Here are 14 crystals of space group P4/mmm with their density, formation energy and volume per atom, calculated with WC using Quantum ESPRESSO 7.5.

```
crystal    density (g/cm³)  formation energy (eV/atom)  volume per atom (Å³)
LiSc                  2.00                      0.2601                  21.5
Al2SbAs               4.99                     -0.0498                  20.9
TiRuSi2               6.37                     -0.5033                  13.4
NbMoSi4               5.96                     -0.5433                  14.0
TaNbC2               11.19                     -0.6639                  11.0
ZrTaC2               10.42                     -0.8266                  11.8
ZrTiC2                5.90                     -0.8501                  11.5
TiTaC2                9.97                     -0.8748                  10.5
HfTaC2               13.73                     -0.8768                  11.6
KAgBr2                4.57                     -1.0023                  27.9
Zr4CN3                7.19                     -1.7244                  12.1
Nb4TlO5F              7.69                     -2.1910                  13.3
KNb4O5F               5.89                     -2.3997                  13.1
RbLaHf2O6             8.15                     -3.2975                  13.8
```

Broadly speaking, a crystal with a larger volume per atom has a lower density, but the pattern is not strict. Compare RbLaHf2O6 with ZrTiC2. The volume per atom of RbLaHf2O6 is larger (13.8 Å³ against 11.5 Å³), and still its density of 8.15 g/cm³ is higher than that of ZrTiC2, which is 5.90 g/cm³. Because density is mean atomic mass over volume per atom, the heavier atoms of RbLaHf2O6 (68 u on average, against 41 u for ZrTiC2) outweigh its larger volume per atom. That is why RbLaHf2O6 is the denser one. Likewise, HfTaC2 has a larger volume per atom than TiTaC2, 11.6 Å³ against 10.5 Å³, but a higher density, 13.73 g/cm³ against 9.97 g/cm³. It may look odd that HfTaC2 is denser than TiTaC2 when its volume per atom is larger. Its atoms are simply heavier, with a mean mass of 96 u against 63 u, and density is that mass divided by the volume per atom. With 11.5 Å³ for ZrTiC2 and 11.6 Å³ for HfTaC2, the volume per atom is close, but the density comes out at 5.90 g/cm³ and 13.73 g/cm³ respectively.

Whether all of these crystals can be made is not something these calculations tell us. Some are known only on paper.